We report the effective electron mass and minimum direct gap of 18 crystals of three elements, calculated at the WC level with SIESTA 5.4.2. All structures had previously been relaxed at the PBEsol level. Mean atomic masses follow directly from the chemical formulae and were not computed.

```json
[
  {"crystal": "Mg6SnO7", "structure": "R-3m", "mean atomic mass (u)": 26.9, "electron mass (mₑ)": 0.805, "minimum direct gap (eV)": 1.081},
  {"crystal": "Si2N2O", "structure": "Cmc2_1", "mean atomic mass (u)": 20.0, "electron mass (mₑ)": 0.508, "minimum direct gap (eV)": 5.094},
  {"crystal": "BaSr3F8", "structure": "R-3m", "mean atomic mass (u)": 46.0, "electron mass (mₑ)": 0.495, "minimum direct gap (eV)": 6.979},
  {"crystal": "MgSiO3", "structure": "C2/m", "mean atomic mass (u)": 20.1, "electron mass (mₑ)": 0.383, "minimum direct gap (eV)": 4.497},
  {"crystal": "Sc3InN4", "structure": "R-3m", "mean atomic mass (u)": 38.2, "electron mass (mₑ)": 0.405, "minimum direct gap (eV)": 1.608},
  {"crystal": "MgGeO3", "structure": "C2/m", "mean atomic mass (u)": 29.0, "electron mass (mₑ)": 0.300, "minimum direct gap (eV)": 2.400},
  {"crystal": "CuScO2", "structure": "R-3m", "mean atomic mass (u)": 35.1, "electron mass (mₑ)": 0.662, "minimum direct gap (eV)": 2.276},
  {"crystal": "ZrGeO4", "structure": "P4/nbm", "mean atomic mass (u)": 38.0, "electron mass (mₑ)": 0.999, "minimum direct gap (eV)": 3.577},
  {"crystal": "AlCuO2", "structure": "Pna2_1", "mean atomic mass (u)": 30.6, "electron mass (mₑ)": 0.555, "minimum direct gap (eV)": 0.684},
  {"crystal": "ZrTiO4", "structure": "Pnc2", "mean atomic mass (u)": 33.8, "electron mass (mₑ)": 2.551, "minimum direct gap (eV)": 3.146},
  {"crystal": "Ba2In2O5", "structure": "Ima2", "mean atomic mass (u)": 64.9, "electron mass (mₑ)": 0.243, "minimum direct gap (eV)": 1.035},
  {"crystal": "VGaC2", "structure": "P6_3mc", "mean atomic mass (u)": 36.2, "electron mass (mₑ)": 0.643, "minimum direct gap (eV)": 1.037},
  {"crystal": "K2BaS2", "structure": "P-3m1", "mean atomic mass (u)": 55.9, "electron mass (mₑ)": 0.319, "minimum direct gap (eV)": 2.972},
  {"crystal": "AlCuO2", "structure": "R-3m", "mean atomic mass (u)": 30.6, "electron mass (mₑ)": 0.652, "minimum direct gap (eV)": 2.756},
  {"crystal": "MnCr2O4", "structure": "I4_1md", "mean atomic mass (u)": 31.8, "electron mass (mₑ)": 1.080, "minimum direct gap (eV)": 1.264},
  {"crystal": "AlInO3", "structure": "C2/m", "mean atomic mass (u)": 38.0, "electron mass (mₑ)": 0.282, "minimum direct gap (eV)": 2.482},
  {"crystal": "LiNbS3", "structure": "R-3", "mean atomic mass (u)": 39.2, "electron mass (mₑ)": 0.804, "minimum direct gap (eV)": 1.032},
  {"crystal": "Ba2CaF6", "structure": "P-3m1", "mean atomic mass (u)": 47.6, "electron mass (mₑ)": 0.488, "minimum direct gap (eV)": 6.725}
]
```

The tabulated values show no consistent link between minimum direct gap and effective electron mass. Across the set, minimum direct gap spans 0.684 eV (AlCuO2 (Pna2_1)) to 6.979 eV (BaSr3F8). Crystals that contain barium (4 in total) have a mean minimum direct gap of 4.428 eV, against 2.352 eV for the others.